Calculated ionisation energy and surface energy of films that contain oxygen

Quantum ESPRESSO calculations with PBEsol gave the ionisation energy and surface energy of the 16 films that contain oxygen in the table.

```
crystal	crystal structure	film	ionisation energy (eV)	surface energy (J/m²)
Mg2ZnSnO4(110)	I4mm	10.9 Å	4.61	0.27
Bi2O3(0001)	R-3c	6.9 Å	4.05	0.47
TiGeO4(100)	Imm2	7.4 Å	7.95	0.48
MgBeO2(11-20)	P3m1	13.5 Å	5.23	0.56
NbGaO4(100)	I-4m2	7.6 Å	7.25	0.63
SnSiO4(010)	Pc	16.0 Å	8.28	0.72
Ta2O5(100)	Pmmn	9.6 Å	6.15	0.84
SrMoSnO6(11-20)	P312	8.0 Å	7.11	0.86
La2MgTiO6(11-20)	R-3	5.6 Å	5.83	1.03
ZrTiO4(001)	I4_1/a	10.4 Å	7.39	1.06
SiGeO4(100)	P-42_1m	8.6 Å	8.44	1.15
Y2HfGeO7(010)	Cm	9.3 Å	5.78	1.23
PtGeO3(010)	Cc	5.9 Å	6.00	1.33
HfSnO4(010)	P2_1/c	9.6 Å	7.86	1.38
LiAlO2(11-20)	R-3m	4.2 Å	5.26	2.34
Li2HfO3(010)	C2/c	13.4 Å	5.50	2.64
```

The highest surface energy belongs to Li2HfO3(010), at 2.64 J/m², and the lowest surface energy to Mg2ZnSnO4(110), at 0.27 J/m². No consistent trend links ionisation energy and surface energy in these data. Mean surface energy: 1.75 J/m² for the 3 crystals that contain hafnium, 0.90 J/m² for the remaining ones. Close in ionisation energy (5.23 eV, 5.26 eV), MgBeO2(11-20) and LiAlO2(11-20) are clearly apart in surface energy (0.56 J/m², 2.34 J/m²).